# Results for crystals that contain antimony: density, maximum zone-centre phonon frequency without LO shift, volume per atom and formation energy

For 9 crystals that contain antimony, the density, maximum zone-centre phonon frequency without LO shift, volume per atom and formation energy were calculated with PET-OMat-S using UPET, and the results are given below.

| crystal | structure | density (g/cm³) | max. phonon at Γ, no LO shift (cm⁻¹) | volume per atom (Å³) | formation energy (eV/atom) |
|---|---|---|---|---|---|
| GaCu3Ag3Sb | R3m | 8.761 | 179.17 | 16.7 | 0.1201 |
| Al2GaSbN2 | P2_1 | 4.950 | 628.24 | 15.3 | −0.4842 |
| TiGaSb | Fdd2 | 7.035 | 255.87 | 18.8 | −0.3347 |
| In2SbP | P3m1 | 5.057 | 274.51 | 31.4 | −0.1121 |
| Al4SbP3 | Cm | 2.924 | 424.18 | 22.9 | −0.4612 |
| In5Sb2As2P | Cm | 5.254 | 279.18 | 31.6 | −0.1659 |
| PdSb | NiAs type | 8.993 | 180.22 | 21.1 | −0.4175 |
| Ge3Sb4 | P6_3/m | 4.911 | 201.50 | 34.1 | 0.2509 |
| Cu12Sn3Sb | Pmm2 | 8.818 | 211.16 | 14.6 | 0.0155 |

- As a tendency, the formation energy was lower for crystals with a higher maximum zone-centre phonon frequency without LO shift.
- In2SbP and PdSb did not follow this tendency. In2SbP had the higher maximum zone-centre phonon frequency without LO shift of the two (274.51 cm⁻¹ against 180.22 cm⁻¹), but its formation energy of −0.1121 eV/atom was higher than the −0.4175 eV/atom of PdSb.
- The calculated maximum zone-centre phonon frequency without LO shift was highest for Al2GaSbN2 (628.24 cm⁻¹) and lowest for GaCu3Ag3Sb (179.17 cm⁻¹).
- GaCu3Ag3Sb and PdSb had nearly the same maximum zone-centre phonon frequency without LO shift (179.17 cm⁻¹ and 180.22 cm⁻¹), but their formation energy differed clearly (0.1201 eV/atom against −0.4175 eV/atom).